The basal-plane Drude plasma energy, mean nearest-neighbour distance, basal-plane product of resistivity and mean free path and formation energy in this table come from r2SCAN calculations in the unnamed plane-wave code and cover 11 crystals that contain titanium.

```
crystal     structure  basal-plane Drude plasma energy (eV)  mean nearest-neighbour distance (Å)  basal-plane product of resistivity and mean free path (×10⁻¹⁶ Ω m²)  formation energy (eV/atom)
Hf2TiSi3        P-3m1                                  2.30                                 2.61                                                                44.15                       -0.55
HfTi2C3        I4/mmm                                  3.11                                 2.15                                                                31.23                       -1.02
Ti3Al2W        P4/mmm                                  3.25                                 2.74                                                                14.74                       -0.33
TiNbAl2        I4/mmm                                  4.62                                 2.81                                                                11.73                       -0.45
TiTaAg2         P-6m2                                  4.66                                 2.84                                                                10.78                        0.28
Ti2AlPt          P3m1                                  4.27                                 2.70                                                                10.39                       -0.48
TiWN             P3m1                                  5.38                                 2.09                                                                10.30                       -0.85
Ti2W2SiGe        P4mm                                  4.72                                 2.58                                                                10.25                       -0.37
Ti2Mo2SiGe       P4mm                                  4.88                                 2.58                                                                 9.52                       -0.48
TiCuPtW          P4mm                                  3.81                                 2.64                                                                 8.92                       -0.18
TiMoGe2          P4mm                                  6.01                                 2.67                                                                 8.92                       -0.28
```

As a rule, the larger the mean nearest-neighbour distance, the higher the formation energy, although the trend is not strict. TiNbAl2 does not fit the trend. Compared with TiCuPtW, its mean nearest-neighbour distance is larger (2.81 Å against 2.64 Å), while its formation energy is lower (-0.45 eV/atom against -0.18 eV/atom). I also found Ti2AlPt and Ti2W2SiGe going against it. With 2.70 Å against 2.58 Å, Ti2AlPt has a larger mean nearest-neighbour distance than Ti2W2SiGe, while its formation energy of -0.48 eV/atom is lower than that of Ti2W2SiGe, which is -0.37 eV/atom. I would not tell TiNbAl2 and TiTaAg2 apart by mean nearest-neighbour distance (2.81 Å and 2.84 Å), but their formation energy values, -0.45 eV/atom and 0.28 eV/atom, differ clearly. Of all entries, TiTaAg2 has the largest mean nearest-neighbour distance, at 2.84 Å, and TiWN has the smallest, at 2.09 Å.